## Table of shear modulus, longitudinal speed of sound, mean nearest-neighbour distance and elastic constant C13, crystals that contain vanadium

Calculation setup: PBEsol, code unnamed. The table gives shear modulus, longitudinal speed of sound, mean nearest-neighbour distance and elastic constant C13 for 16 crystals that contain vanadium.

```
crystal              shear modulus (GPa)  longitudinal speed of sound (km/s)  mean nearest-neighbour distance (Å)  C13 (GPa)
ZrTi2VN4 (P4/mmm)                 177.29                               9.152                               2.0507        115
VCrCN (P4/mmm)                    167.17                               9.009                               2.0248        139
ZrTiVN3 (P3m1)                    173.48                               8.957                               2.1170        214
VMo3N4 (P-6m2)                    213.21                               8.742                               2.1209        214
Nb2VCN2 (P-6m2)                   195.22                               8.740                               2.1502        130
TaNbVC3 (I4mm)                    216.67                               7.944                               2.1248        126
V2Al (I4/mmm)                      98.72                               7.511                               2.5474        102
NbV5C3 (P31m)                      80.67                               7.302                               2.0061        114
VWO4 (I-4m2)                      124.06                               6.811                               1.9312         31
VMo7 (P4/mmm)                     122.02                               6.592                               2.6880        169
NbVRuC (P-6m2)                     78.96                               6.522                               2.2168        171
Ta2V2Si4As3P (I4mm)               110.17                               6.367                               2.5276         86
V7Ir (I4/mmm)                      81.34                               6.187                               2.5376        159
TaVC2 (R3m)                        71.81                               6.083                               1.9735        163
VCu3 (P4/mmm)                      60.70                               5.497                               2.4942        142
VWGe (I4mm)                        88.73                               5.346                               2.6378        162
```

Crystals with a higher shear modulus tend to have a higher longitudinal speed of sound as well, though not without exceptions. TaNbVC3 and VCrCN do not fit the tendency. The shear modulus of TaNbVC3 is higher (216.67 GPa against 167.17 GPa), while its longitudinal speed of sound is lower (7.944 km/s against 9.009 km/s). A further exception is Ta2V2Si4As3P against NbV5C3. Ta2V2Si4As3P has 110.17 GPa for shear modulus and NbV5C3 has 80.67 GPa, so Ta2V2Si4As3P has the higher shear modulus, while the longitudinal speed of sound of Ta2V2Si4As3P (6.367 km/s) is lower than that of NbV5C3 (7.302 km/s). 5 of the crystals contain nitrogen. Their mean longitudinal speed of sound is 8.920 km/s, compared with 6.560 km/s for the rest.